Comparison of films with (100) faces by calculated band gap, ionisation energy and electron affinity

Listed below are the band gap, ionisation energy and electron affinity of 9 films with (100) faces, as calculated with PBE+D3(BJ) in CP2K. The calculations were carried out on structures that had already been relaxed with r2SCAN.

| crystal | crystal structure | film | band gap (eV) | ionisation energy (eV) | electron affinity (eV) |
|---|---|---|---|---|---|
| Mg2Ge3O8(100) | C2/m | 14.6 Å | 3.14 | 5.4 | 2.31 |
| AlGa2Sb2As(100) | Imm2 | 4.3 Å | 0.86 | 4.9 | 4.08 |
| SrBiClO2(100) | Cmcm | 8.5 Å | 1.53 | 5.7 | 4.15 |
| AlGa4As5(100) | Imm2 | 6.0 Å | 0.33 | 5.0 | 4.62 |
| Ca4P2O(100) | I4/mmm | 9.0 Å | 0.98 | 2.9 | 1.96 |
| BaCdPF(100) | P4/nmm | 10.9 Å | 1.07 | 3.6 | 2.55 |
| AlGa2N3(100) | Imm2 | 4.7 Å | 1.33 | 5.3 | 4.00 |
| GaAlN2(100) | P-4m2 | 11.0 Å | 2.03 | 5.6 | 3.55 |
| Al4GaP5(100) | Imm2 | 7.8 Å | 1.48 | 5.7 | 4.22 |

The largest band gap in the table is found for Mg2Ge3O8(100) (3.14 eV), and the smallest band gap for AlGa4As5(100) (0.33 eV). Crystals with a higher ionisation energy tend to have a larger band gap as well. Counter to the trend, Al4GaP5(100) shows a band gap of 1.48 eV, which is smaller than the 3.14 eV found for Mg2Ge3O8(100), even though Al4GaP5(100) has the higher ionisation energy (5.7 eV against 5.4 eV).